Listed below are 11 point defects in crystals that contain tantalum with their outward shift of the neighbours and density of states near the Fermi level, all calculated with r2SCAN using the unnamed plane-wave code.

| crystal | crystal structure | defect | mean outward shift of neighbours (Å) | DOS within 0.4 eV of the Fermi level (states/eV per atom) |
|---|---|---|---|---|
| TaNbAl6 | Cmmm | Al vacancy (site 1 of 3), cell of 31 atoms | -0.023 | 0.28 |
| Ta2NbN3 | P3 | Nb vacancy (3-fold site), cell of 35 atoms | 0.031 | 0.21 |
| TaNb2SiC4 | P3m1 | Ta-on-Si antisite, cell of 32 atoms | 0.109 | 0.37 |
| Ta2AgSb3 | P-4m2 | Sb vacancy (5-fold site), cell of 23 atoms | 0.088 | 0.57 |
| TaSe2 | – | Se vacancy, sheet, cell of 35 atoms | 0.472 | 0.29 |
| TaNb3VN5 | P3m1 | Nb vacancy (site 3 of 3), cell of 39 atoms | 0.068 | 0.22 |
| TaNb3Se8 | P2/m | Se vacancy (site 4 of 4), cell of 23 atoms | 0.344 | 0.57 |
| Ta6C2N | P312 | C vacancy (site 2 of 2), cell of 26 atoms | 0.011 | 0.34 |
| Ti2TaVSi4 | Pmm2 | Si-on-Ti antisite (next to 8 Si and 4 V), cell of 32 atoms | -0.008 | 0.52 |
| TaMoN2 | P-3m1 | Mo vacancy (site 1 of 2), cell of 31 atoms | 0.022 | 0.31 |
| TiTaNbC3 | Cm | Ta-on-Ti antisite, +0.75% biaxial strain in the (10-10) plane, cell of 24 atoms | 0.011 | 0.31 |

No clear trend links the density of states near the Fermi level to the outward shift of the neighbours here. The outward shift of the neighbours ranges from -0.023 Å for the Al vacancy in TaNbAl6 to 0.472 Å for the Se vacancy in TaSe2.